# Volume per atom, elastic constant C12, Debye temperature and shear modulus of crystals that contain platinum from calculation

Calculated volume per atom, elastic constant C12, Debye temperature and shear modulus of 6 crystals that contain platinum are collected in the table. All values were obtained with PBE in SIESTA 5.4.2.

```
crystal     structure  volume per atom (Å³)  C12 (GPa)  elastic Debye temperature (K)  shear modulus (GPa)
MnPt3      Cu3Au type                  15.2      179.9                          299.1                 86.3
HfPtGe   half-Heusler                  19.7      130.6                          267.4                 58.6
YPt2      cubic Laves                  18.9      129.2                          295.6                 78.7
LaPtSb          P-6m2                  26.1      125.0                          187.0                 26.5
ZrPtSn   half-Heusler                  22.1       98.6                          293.1                 62.1
PtP2             Pa-3                  16.0       75.0                          482.2                120.7
```

A higher Debye temperature is, in most cases, accompanied by a smaller volume per atom. The trend does not hold for ZrPtSn and HfPtGe. Although the Debye temperature of ZrPtSn is higher (293.1 K compared with 267.4 K), its volume per atom is larger, at 22.1 Å³ against 19.7 Å³. Values of the volume per atom lie between 15.2 Å³, for MnPt3, and 26.1 Å³, for LaPtSb.